Crystals of space group P-4m2: maximum zone-centre phonon frequency without LO shift, minimum optical phonon frequency and mean nearest-neighbour distance

The table below covers 12 crystals of space group P-4m2. The maximum zone-centre phonon frequency without LO shift, minimum optical phonon frequency and mean nearest-neighbour distance in it were calculated with PET-OMAD-S, using UPET.

<table>
<tr><th>crystal</th><th>max. phonon at Γ, no LO shift (cm⁻¹)</th><th>min. optical phonon at Γ (cm⁻¹)</th><th>mean nearest-neighbour distance (Å)</th></tr>
<tr><td>NbBiO4</td><td>577</td><td>-172.9</td><td>2.13</td></tr>
<tr><td>Li3MgGa4</td><td>348</td><td>-91.8</td><td>2.75</td></tr>
<tr><td>HfTiSe4</td><td>241</td><td>-76.7</td><td>2.58</td></tr>
<tr><td>Li3MgIn4</td><td>316</td><td>-67.0</td><td>3.01</td></tr>
<tr><td>Na2InAuP2</td><td>276</td><td>-45.6</td><td>2.77</td></tr>
<tr><td>YAl2Ga3N6</td><td>743</td><td>51.7</td><td>1.96</td></tr>
<tr><td>Ga3AlAs4</td><td>368</td><td>63.5</td><td>2.45</td></tr>
<tr><td>Mg2TeS</td><td>302</td><td>80.0</td><td>2.56</td></tr>
<tr><td>GeSnO4</td><td>770</td><td>87.6</td><td>1.92</td></tr>
<tr><td>Si7Ge</td><td>496</td><td>96.5</td><td>2.36</td></tr>
<tr><td>Li3MgAl4</td><td>361</td><td>162.8</td><td>2.78</td></tr>
<tr><td>CaZnO2</td><td>479</td><td>191.2</td><td>2.06</td></tr>
</table>

The mean nearest-neighbour distance spans from 1.92 Å for GeSnO4 up to 3.01 Å for Li3MgIn4. There's a tendency here in the other direction. Where the mean nearest-neighbour distance is larger, the maximum zone-centre phonon frequency without LO shift is usually lower. Against the trend, Li3MgIn4 has a larger mean nearest-neighbour distance than HfTiSe4, 3.01 Å against 2.58 Å, and a maximum zone-centre phonon frequency without LO shift that is higher, 316 cm⁻¹ against 241 cm⁻¹. Another case of the same kind is Li3MgAl4 next to Mg2TeS. Here Li3MgAl4 sits at 2.78 Å in mean nearest-neighbour distance and Mg2TeS at 2.56 Å, so Li3MgAl4 is the one whose mean nearest-neighbour distance is larger. Even so, Li3MgAl4 has a maximum zone-centre phonon frequency without LO shift of 361 cm⁻¹, which is higher than the 302 cm⁻¹ of Mg2TeS. In this table, a negative frequency stands for an imaginary one. An imaginary frequency tells us the structure is not stable in this form.